Notes on maximum gap near the Fermi level, change in volume per atom and distance to the site's neighbours in point defects in crystals that contain sulfur

For each of 11 point defects in crystals that contain sulfur, the maximum gap near the Fermi level, change in volume per atom and distance to the site's neighbours were calculated with PBE, using VASP, and are entered in the table.

| crystal | crystal structure | defect | max. gap near the Fermi level (eV) | change in volume (%) | mean distance to neighbours (Å) |
|---|---|---|---|---|---|
| CdS | wurtzite | Al-doped, −0.8% biaxial strain in the (0001) plane, cell of 36 atoms | 1.11 | −0.11 | 2.31 |
| ScAlGaInS6 | R3 | Sn-doped, cell of 40 atoms | 1.05 | 1.78 | 2.63 |
| SiS2 | I-42d | 25% As | 1.28 | 2.34 | 2.39 |
| Sn4SeS7 | R3m | 7.14% As | 0.31 | 0.41 | 2.76 |
| Al2HgS4 | spinel | 6.25% Co | 1.33 | −0.92 | 2.32 |
| Zn3Se2S | Imm2 | 10% Sb | 1.00 | 1.58 | 2.58 |
| CdZnS2 | P-4m2 | Ag-doped, cell of 32 atoms | 1.21 | −0.74 | 2.52 |
| ZnCd3S4 | P-43m | Se-doped, cell of 32 atoms | 1.15 | 0.88 | 2.61 |
| ZnCd2SeS2 | Imm2 | 25% In | 0.53 | 3.16 | 2.63 |
| Cu3AsS4 | Pmn2_1 | Se-doped, cell of 32 atoms | 1.03 | 1.16 | 2.43 |
| ZnS | wurtzite | 5.56% P | 1.89 | 0.18 | 2.33 |

Range of distance to the site's neighbours: from 2.31 Å for Al-doped CdS up to 2.76 Å for Sn4SeS7 with 7.14% As. Where the maximum gap near the Fermi level is larger, the distance to the site's neighbours tends to be smaller. SiS2 with 25% As goes against this: its maximum gap near the Fermi level is larger than that of Al-doped CdS (1.28 eV against 1.11 eV), yet its distance to the site's neighbours of 2.39 Å is larger than the 2.31 Å of Al-doped CdS. For the 3 entries that contain selenium, the mean distance to the site's neighbours comes to 2.66 Å, against 2.44 Å for the others.